Below are 14 crystals that contain yttrium. Their effective electron mass, formation energy and mean nearest-neighbour distance were calculated with PBE. The program was VASP.

| crystal | electron mass (mₑ) | formation energy (eV/atom) | mean nearest-neighbour distance (Å) |
|---|---|---|---|
| YAl3P4 (Cm) | 0.6 | -0.64 | 2.422 |
| YAgO2 (R-3m) | 0.3 | -2.15 | 2.375 |
| Y2Sc4InN7 (R3m) | 0.3 | -1.50 | 2.316 |
| LuYO3 (P6_3/mmc) | 0.4 | -3.59 | 2.219 |
| Y3AlInN5 (Cm) | 0.3 | -1.11 | 2.119 |
| YAlInN3 (I4mm) | 0.1 | -0.67 | 2.100 |
| YGaIn2N4 (Cm) | 0.1 | -0.37 | 2.085 |
| YTaPb2O6 (Pmm2) | 0.4 | -2.34 | 2.070 |
| YSc2Al3N6 (C2/m) | 0.3 | -1.25 | 2.070 |
| YTaO4 (Pbcn) | 1.1 | -3.10 | 2.000 |
| YAlGa2N4 (P-42m) | 0.2 | -0.80 | 1.990 |
| YAlGa4N6 (Cm) | 0.2 | -0.75 | 1.957 |
| LuYV2O8 (I-4) | 2.5 | -3.02 | 1.839 |
| Y2AsPO8 (I-4m2) | 0.7 | -2.72 | 1.751 |

The highest formation energy in the table belongs to YGaIn2N4, at -0.37 eV/atom. The lowest belongs to LuYO3, at -3.59 eV/atom. As a rule, a higher formation energy goes with a smaller effective electron mass in this table. An exception is YAl3P4. Its formation energy of -0.64 eV/atom is higher than the -2.15 eV/atom of YAgO2. Its effective electron mass of 0.6 mₑ is larger than the 0.3 mₑ of YAgO2. 6 crystals in the table contain oxygen. Their mean formation energy is -2.82 eV/atom. The mean for the others is -0.89 eV/atom.